Density and band gap of crystals of space group Immm: calculated values

For each of 10 crystals of space group Immm, the table gives the density and band gap as calculated with LAK in VASP.

| crystal | density (g/cm³) | band gap (eV) |
|---|---|---|
| NbMo3 | 9.36 | 0.000 |
| Hf3SiO8 | 8.42 | 3.432 |
| HfSiSn2O8 | 7.02 | 3.008 |
| Zr2Ti2NbN5 | 6.58 | 0.000 |
| HfSi2GeO8 | 6.35 | 3.337 |
| Zn3FeC4 | 6.05 | 0.000 |
| CoNi2Si6 | 4.92 | 0.000 |
| Li2PdO2 | 4.72 | 1.675 |
| YSc4N5 | 4.54 | 0.620 |
| ScAl2N3 | 4.10 | 2.013 |

Knowing the density of a crystal in this set says little about its band gap. Averaged over the 3 crystals that contain nitrogen, the density is 5.07 g/cm³. For the rest it is 6.69 g/cm³.